Listed below are 10 films that contain cobalt with their density of states near the Fermi level and net spin moment per atom. These are calculated values, obtained with RPBE in VASP. Before these calculations, the structures were relaxed with PBEsol.

```
crystal        crystal structure                    film  DOS within 0.2 eV of the Fermi level (states/eV per atom)  net moment per atom (μB)
CoCu2(110)                I4/mmm                   8.7 Å                                                      0.802                       0.6
InFeCo2(110)             Heusler                   8.3 Å                                                      0.850                       1.3
CoNiPd2(110)                Pmm2                   6.4 Å                                                      1.305                       0.9
Co2Cu2Ag(001)               C2/m                   4.3 Å                                                      0.853                       0.8
FeCo(111)                      –  8 Å, Fe at the surface                                                      1.243                       2.1
CoCu(11-20)              WC type                   4.9 Å                                                      1.068                       0.9
FeCo2Ni2(100)               C2/m                  14.2 Å                                                      1.125                       1.5
CoAu(111)                      –  8 Å, Au at the surface                                                      0.406                       0.8
CoPd(111)                      –  8 Å, Pd at the surface                                                      0.853                       1.0
CoCu3(110)                P4/mmm                   7.0 Å                                                      0.655                       0.4
```

The density of states near the Fermi level and the net spin moment per atom tend to rise together: crystals with a higher density of states near the Fermi level mostly show a larger net spin moment per atom. An exception can be seen in CoNiPd2(110), whose density of states near the Fermi level (1.305 states/eV per atom) is higher than that of InFeCo2(110) (0.850 states/eV per atom), while its net spin moment per atom (0.9 μB) is smaller than that of InFeCo2(110) (1.3 μB).